## Exercise: band gaps for a set of crystals that contain titanium

The values in the table were not taken from experiment but calculated with rVV10+U in VASP 6.6.1: they gave the band gaps of 6 crystals that contain titanium. All crystal structures had been relaxed beforehand with PBEsol. Unlike the other columns, the mean atomic mass was not calculated but taken from the chemical formula.

```
crystal             band gap (eV)  mean atomic mass (u)
TiBiO3 (R3m)                0.000                    61
ZrHf2TiO8 (I-4)             3.752                    52
TiSiN2O (Cc)                2.677                    24
NaLaTi2O6 (P4/mmm)          2.593                    35
HfTiO4 (I4_1/a)             3.533                    48
Ba2SrTi3O9 (Pm)             2.570                    43
```

The mean atomic mass did not follow the band gap in any clear way here. The largest band gap in the table belonged to ZrHf2TiO8, at 3.752 eV, while TiBiO3 had the smallest band gap, at 0.000 eV.